For 7 single layers, the table reports maximum atomic spin moment and density of states near the Fermi level as obtained from calculations with optB86b-vdW. These calculations were carried out in VASP. The crystal structures were relaxed beforehand with PBEsol.

| crystal | max. spin moment of an atom (μB) | DOS within 0.2 eV of the Fermi level (states/eV per atom) |
|---|---|---|
| CrCoS2Br2 | 2.80 | 0.205 |
| CrNiS2Br2 | 2.78 | 0.438 |
| MnFeP2Te6 | 3.85 | 0.388 |
| MnFeP2Se6 | 3.84 | 0.720 |
| VClO | 1.84 | 0.779 |
| CoPdBr4 | 2.27 | 1.378 |
| CoPtBr4 | 2.16 | 1.187 |

The data show a tendency for the density of states near the Fermi level and the maximum atomic spin moment to move in opposite directions. A crystal with a higher density of states near the Fermi level mostly has a smaller maximum atomic spin moment. A counterexample is found in CoPdBr4 and VClO. With 1.378 states/eV per atom against 0.779 states/eV per atom, CoPdBr4 has the higher density of states near the Fermi level. With 2.27 μB against 1.84 μB, its maximum atomic spin moment is still larger than that of VClO. The density of states near the Fermi level ranges from 0.205 states/eV per atom for CrCoS2Br2 to 1.378 states/eV per atom for CoPdBr4.